Calculations with HSE06@PBE in GPAW 26.7.0 give the minimum direct gaps of 9 crystals of space group Immm. The table collects the results. The crystal structures had been relaxed beforehand with PBE. The mean atomic mass in the table was not computed. It is fixed by the chemical formula.

| crystal | minimum direct gap (eV) | mean atomic mass (u) |
|---|---|---|
| HfSi3O8 | 5.648 | 32.56 |
| Zr3GeO8 | 3.845 | 39.52 |
| SiGe3O8 | 3.745 | 31.16 |
| Al2InN3 | 3.656 | 35.13 |
| Na2PtO2 | 3.301 | 54.61 |
| Na3Ag2F5 | 3.288 | 37.97 |
| Rb2PtS2 | 2.908 | 86.03 |
| Ag3BrCl2 | 2.650 | 79.07 |
| Hf2GeO6 | 2.389 | 58.40 |

- On the whole, the minimum direct gap is smaller where the mean atomic mass is higher. This is a tendency, not a law.
- Zr3GeO8 is an exception. Its mean atomic mass is higher than that of Al2InN3 (39.52 u against 35.13 u). Yet its minimum direct gap, 3.845 eV, is larger than that of Al2InN3, 3.656 eV.
- The minimum direct gap spans a range from 2.389 eV for Hf2GeO6 to 5.648 eV for HfSi3O8.